**Calculated distance to the site's neighbours, change in volume per atom and density of states near the Fermi level for point defects in crystals that contain carbon**

Here are distance to the site's neighbours, change in volume per atom and density of states near the Fermi level for 10 point defects in crystals that contain carbon. All values come from r2SCAN calculations run in the unnamed code.

```
crystal,crystal structure,defect,mean distance to neighbours (Å),change in volume (%),DOS within 0.4 eV of the Fermi level (states/eV per atom)
Y3Ti3Al2C2,P4mm,"Zn-doped, cell of 30 atoms",3.15,-0.1,0.618
Hf3TiC2N2,P4mm,"S-doped, cell of 32 atoms",2.47,2.9,0.198
HfMoCN,P3m1,"Na-doped, cell of 36 atoms",2.39,-0.3,0.310
TaSi5C6,P3m1,"B-doped, cell of 48 atoms",1.93,1.0,0.184
Hf2Ta2NbC5,R3m,"Sc-doped, cell of 30 atoms",2.29,0.6,0.233
MoSiC2,P3m1,11.1% Nb,2.11,0.6,0.298
MoSiC,I4mm,"Al-doped, cell of 27 atoms",2.56,2.6,0.503
GePb2C,R3m,14.3% N,2.42,0.5,0.286
Nb2AlC,P6_3/mmc,12.5% Cd,3.02,1.2,0.364
Ti3Ta3Al2C4,P3m1,8.33% Ag,2.51,0.6,0.336
```

- In most cases the crystal with the larger distance to the site's neighbours also has the higher density of states near the Fermi level.
- Compare S-doped Hf3TiC2N2 with MoSiC2 with 11.1% Nb: distance to the site's neighbours is 2.47 Å and 2.11 Å, density of states near the Fermi level is 0.198 states/eV per atom and 0.298 states/eV per atom. So S-doped Hf3TiC2N2 has the larger distance to the site's neighbours but the lower density of states near the Fermi level.
- Zn-doped Y3Ti3Al2C2 comes out with the highest density of states near the Fermi level, 0.618 states/eV per atom. The lowest density of states near the Fermi level belongs to B-doped TaSi5C6, at 0.184 states/eV per atom.